This table covers 17 sheets that contain phosphorus. For each crystal it gives net spin moment per atom and mean nearest-neighbour distance. The values come from rev-vdW-DF2 calculations run in VASP.

```json
[
  {"crystal": "VAgP2Se6", "form": "2 layers", "net moment per atom (μB)": 0.20, "mean nearest-neighbour distance (Å)": 2.316},
  {"crystal": "Ni2SbPS6", "form": "single layer", "net moment per atom (μB)": 0.20, "mean nearest-neighbour distance (Å)": 2.219},
  {"crystal": "NiSnP2Se6", "form": "single layer", "net moment per atom (μB)": 0.20, "mean nearest-neighbour distance (Å)": 2.351},
  {"crystal": "CrAgP2Se6", "form": "single layer", "net moment per atom (μB)": 0.30, "mean nearest-neighbour distance (Å)": 2.327},
  {"crystal": "NiPO3", "form": "2 layers", "net moment per atom (μB)": 0.40, "mean nearest-neighbour distance (Å)": 1.674},
  {"crystal": "Mn2AsPS6", "form": "single layer", "net moment per atom (μB)": 0.40, "mean nearest-neighbour distance (Å)": 2.200},
  {"crystal": "CrPSe4", "form": "2 layers", "net moment per atom (μB)": 0.49, "mean nearest-neighbour distance (Å)": 2.290},
  {"crystal": "MnSnP2S6", "form": "single layer", "net moment per atom (μB)": 0.50, "mean nearest-neighbour distance (Å)": 2.191},
  {"crystal": "CrPS4", "form": "2 layers", "net moment per atom (μB)": 0.50, "mean nearest-neighbour distance (Å)": 2.115},
  {"crystal": "CrPI", "form": "turned 180°, P over Cr", "net moment per atom (μB)": 0.67, "mean nearest-neighbour distance (Å)": 2.503},
  {"crystal": "CrPCl", "form": "turned 180°, P over Cr", "net moment per atom (μB)": 0.67, "mean nearest-neighbour distance (Å)": 2.353},
  {"crystal": "MnNiP2S6", "form": "2 layers", "net moment per atom (μB)": 0.70, "mean nearest-neighbour distance (Å)": 2.142},
  {"crystal": "Mn2As3P2Cl3", "form": "2 layers", "net moment per atom (μB)": 0.86, "mean nearest-neighbour distance (Å)": 2.409},
  {"crystal": "Mn2P2Te3S3", "form": "single layer", "net moment per atom (μB)": 0.88, "mean nearest-neighbour distance (Å)": 2.316},
  {"crystal": "MnPS3", "form": "2 layers", "net moment per atom (μB)": 1.00, "mean nearest-neighbour distance (Å)": 2.155},
  {"crystal": "Fe2PCl", "form": "2 layers", "net moment per atom (μB)": 1.07, "mean nearest-neighbour distance (Å)": 2.317},
  {"crystal": "Fe2PBr", "form": "single layer", "net moment per atom (μB)": 1.23, "mean nearest-neighbour distance (Å)": 2.361}
]
```

No clear tendency links the mean nearest-neighbour distance to the net spin moment per atom in these data. The largest mean nearest-neighbour distance in the table is that of CrPI, 2.503 Å. The smallest is that of NiPO3, 1.674 Å. VAgP2Se6 and Fe2PCl have nearly the same mean nearest-neighbour distance, 2.316 Å and 2.317 Å. Their net spin moment per atom differs clearly, with 0.20 μB for VAgP2Se6 and 1.07 μB for Fe2PCl.